This table contains 17 films that contain aluminium together with their minimum direct gap and mean nearest-neighbour distance. None of the values were taken from elsewhere, since I calculated all of them with PBEsol in VASP.

```
crystal               crystal structure                    film  minimum direct gap (eV)  mean nearest-neighbour distance (Å)
Al2Si2O7(001)                      C2/c                   4.4 Å                      3.8                                1.631
Al2Ga3SbAs3N3(10-10)               P31m                   5.1 Å                      0.7                                2.076
Al2GaAs2P(010)                     Imm2                  11.9 Å                      1.5                                2.391
InAlN2(11-20)                       R3m                   9.9 Å                      1.0                                1.919
Al2SbP(11-20)                      P3m1                  12.3 Å                      0.9                                2.426
AlGa3As2P2(11-20)                   R3m                   7.9 Å                      1.5                                2.371
AlN(110)                      rock salt                   7.2 Å                      0.8                                1.956
AlInAsP(100)                     Pmn2_1                   8.2 Å                      1.3                                2.416
Al2Ga5In3N10(11-20)                   –  8 Å, Al at the surface                      1.0                                1.914
AlGaSbAs(11-20)                    P3m1                   8.3 Å                      1.3                                2.482
AlGa2P2N(100)                      Imm2                   7.2 Å                      0.4                                2.109
GaAlN2(11-20)                      P3m1                   4.7 Å                      1.6                                1.843
ZnAlPS(11-20)                       R3m                  13.4 Å                      2.0                                2.301
AlGaBSb3(11-20)                    P3m1                   8.3 Å                      0.7                                2.450
GaAlAs2(110)                     Pmn2_1                   7.2 Å                      0.9                                2.500
AlIn4Sb3As2(010)                     Cm                   8.9 Å                      0.9                                2.624
Sc2AlN3(010)                       C2/c                  13.9 Å                      0.7                                2.070
```

Of all the crystals in the table, AlIn4Sb3As2(010) has the largest mean nearest-neighbour distance (2.624 Å) and Al2Si2O7(001) the smallest (1.631 Å). Comparing the minimum direct gap with the mean nearest-neighbour distance, I did not see a consistent pattern in these crystals.